The table below gives the minimum direct gap and ionisation energy for 10 films with (100) faces. All numbers come from PBE calculations run in VASP.

| crystal | crystal structure | film | minimum direct gap (eV) | ionisation energy (eV) |
|---|---|---|---|---|
| SrTiO3(100) | I4/mcm | 8.3 Å | 2.4 | 6.1 |
| Zn5TeSe2S2(100) | I-4m2 | 4.0 Å | 1.8 | 5.2 |
| Si3Ge2(100) | C2/m | 5.7 Å, H-capped | 1.6 | 4.9 |
| GaAlN2(100) | Pmn2_1 | 4.8 Å | 1.6 | 5.5 |
| Al2GaAs3(100) | Imm2 | 8.1 Å | 1.4 | 5.2 |
| Ga2In3P5(100) | I-4m2 | 8.2 Å | 1.3 | 5.2 |
| CuBiSCl2(100) | Cmcm | 8.0 Å | 0.9 | 5.3 |
| Ba2PdO3(100) | Immm | 3.9 Å | 0.9 | 1.8 |
| In5Sb4As(100) | I-4m2 | 4.7 Å | 0.8 | 4.8 |
| Pb6SeS5(100) | C2/m | 19.2 Å | 0.3 | 4.4 |

The minimum direct gap ranges from 0.3 eV for Pb6SeS5(100) to 2.4 eV for SrTiO3(100). The minimum direct gap and the ionisation energy seem to rise together. There may be exceptions to this. One exception can be seen when Si3Ge2(100) is compared with CuBiSCl2(100). Si3Ge2(100) has the larger minimum direct gap, 1.6 eV against 0.9 eV. But its ionisation energy is lower, 4.9 eV against 5.3 eV.